**Calculated Debye temperature, density and elastic constant C33 of crystals of three elements**

The Debye temperature, density and elastic constant C33 listed here for 12 crystals of three elements are calculated values (PET-OMAD-S, UPET).

```
crystal           elastic Debye temperature (K)  density (g/cm³)  C33 (GPa)
KBrF4 (I4/mcm)                              226              3.0         36
MgHgTe2 (I-42d)                             123              5.9         43
NaCdP (P6_3mc)                              255              3.7         47
HgZnTe2 (P6_3mc)                            156              6.9         73
Zn4CdTe5 (R3m)                              205              5.8         87
Ga2CS (R3m)                                 453              4.8        155
Li7TaO6 (R3)                                611              4.2        180
Al4CuIr (P4/mmm)                            317              6.1        223
InB3P4 (P-4m2)                              588              3.9        230
YCo2Si2 (I4/mmm)                            547              6.2        240
ZrHfN2 (R-3m)                               535             10.7        373
Al2CuRu3 (P-3m1)                            447              9.0        399
```

A higher elastic constant C33 generally goes with a higher Debye temperature here, though not in every case. Not every pair fits. Although the elastic constant C33 of Al2CuRu3 is higher than that of Li7TaO6 (399 GPa, 180 GPa), its Debye temperature, 447 K, is lower than the 611 K of Li7TaO6. The 3 crystals that contain tellurium have a mean elastic constant C33 of 68 GPa, the others one of 209 GPa.